Crystals that contain titanium compared by density, formation energy and mean nearest-neighbour distance

The table lists the density, formation energy and mean nearest-neighbour distance of 12 crystals that contain titanium, all calculated with PBE in VASP.

| crystal | density (g/cm³) | formation energy (eV/atom) | mean nearest-neighbour distance (Å) |
|---|---|---|---|
| Ti3TaSi2Ge2 (Pmmm) | 6.93 | -0.389 | 2.616 |
| Ti3Pt (Pm-3n) | 8.79 | -0.648 | 2.594 |
| Ti3AlO6 (R3) | 4.35 | -2.869 | 1.953 |
| PbTiO3 (P4/mbm) | 8.05 | -2.301 | 2.145 |
| Ti3Nb (Fm-3m) | 5.66 | 0.075 | 2.825 |
| Hf2Ti2CN3 (R-3m) | 9.65 | -1.542 | 2.205 |
| Ti4P2IBr (P-6m2) | 5.32 | -0.745 | 2.573 |
| TiTl2AgF6 (Fm-3m) | 6.10 | -2.266 | 2.248 |
| SrTi2PbO6 (Cmcm) | 6.53 | -2.732 | 2.124 |
| TiTa2NbO8 (C2/m) | 7.43 | -2.709 | 2.033 |
| BaTiSb2 (I4/mmm) | 5.69 | -0.627 | 3.078 |
| Ti4Al7Pt (Pmmm) | 5.04 | -0.528 | 2.770 |

Crystals with a higher formation energy mostly have a larger mean nearest-neighbour distance as well. The tendency fails for Ti3TaSi2Ge2 against BaTiSb2: the formation energy of Ti3TaSi2Ge2 is higher (-0.389 eV/atom versus -0.627 eV/atom), and still its mean nearest-neighbour distance is smaller (2.616 Å versus 3.078 Å). Of all entries, BaTiSb2 shows the largest mean nearest-neighbour distance (3.078 Å), while Ti3AlO6 shows the smallest mean nearest-neighbour distance (1.953 Å).